Given below are density of states near the Fermi level and maximum atomic spin moment of 16 point defects in crystals that contain cobalt, as calculated with r2SCAN using VASP.

```
crystal     crystal structure                                            defect  DOS within 0.4 eV of the Fermi level (states/eV per atom)  max. spin moment of an atom (μB)
MnFeCo3Ni3               P4mm                                          8.33% Pd                                                      0.729                             3.523
TiCoF6                  Fm-3m                      Co vacancy, cell of 31 atoms                                                      0.257                             3.124
AlFeCo2               Heusler                        Ga-doped, cell of 32 atoms                                                      0.385                             2.906
Ba2CoWO6                Fm-3m                        Sb-doped, cell of 40 atoms                                                      0.229                             2.492
Co3Cu3Pt2               P-4m2                                            25% Ag                                                      0.771                             2.093
ZrCo2Si2               I4/mmm                         V-doped, cell of 25 atoms                                                      0.512                             2.002
Co                        fcc       middle pair of Pb dopants, cell of 27 atoms                                                      0.804                             1.970
Co2Ir                   P-3m1  25% Ni, −0.8% biaxial strain in the (0001) plane                                                      0.927                             1.942
BaCoO3               P6_3/mmc                       O vacancy, cell of 29 atoms                                                      0.294                             1.828
Y2CoRu3                  R-3m                                            25% Hf                                                      0.854                             1.563
TaCo2             cubic Laves                        Ir-doped, cell of 24 atoms                                                      1.008                             1.557
AlCoCu                   P3m1                                            25% Pt                                                      0.500                             1.553
Co3Pb2S2                 R-3m                                            25% Al                                                      0.389                             1.484
TiCo2             cubic Laves                      Co vacancy, cell of 23 atoms                                                      1.111                             1.441
CoS2                     Pa-3                       S vacancy, cell of 23 atoms                                                      0.300                             1.298
NbAlCo2               Heusler                      Al vacancy, cell of 31 atoms                                                      0.376                             1.114
```

The density of states near the Fermi level ranges from 0.229 states/eV per atom for Sb-doped Ba2CoWO6 to 1.111 states/eV per atom for the Co vacancy in TiCo2. In this table, the density of states near the Fermi level does not follow the maximum atomic spin moment in any clear way.